Using PBEsol in Quantum ESPRESSO, we computed the maximum gap near the Fermi level and maximum shift of a host atom of 9 fluorine interstitials. The table summarizes what came out.

```
crystal,crystal structure,defect,max. gap near the Fermi level (eV),max. shift of a host atom (Å)
CdS,wurtzite,"F interstitial, cell of 37 atoms",1.15,0.2
Zn2SeS,P3m1,"F interstitial, +3% biaxial strain in the (0001) plane, cell of 37 atoms",1.56,0.3
SiC,P6_3mc,"F interstitial, cell of 33 atoms",2.01,0.1
Mg2VBO6,R3,"F interstitial, cell of 41 atoms",2.34,1.7
SiO2,P4_2/mnm,"F interstitial, cell of 25 atoms",3.76,0.7
Zr3HfO8,Pmm2,"F interstitial, cell of 25 atoms",3.85,0.2
CsCl,CsCl type,"F interstitial, cell of 33 atoms",4.20,0.4
NaF,rock salt,"F interstitial, cell of 33 atoms",4.64,0.9
CaF2,fluorite,"F interstitial, cell of 25 atoms",7.17,0.1
```

Knowing the maximum gap near the Fermi level of a crystal in this set does not tell you much about its maximum shift of a host atom. For the 3 crystals that contain oxygen, the mean maximum shift of a host atom comes to 0.9 Å. For all others it comes to 0.3 Å.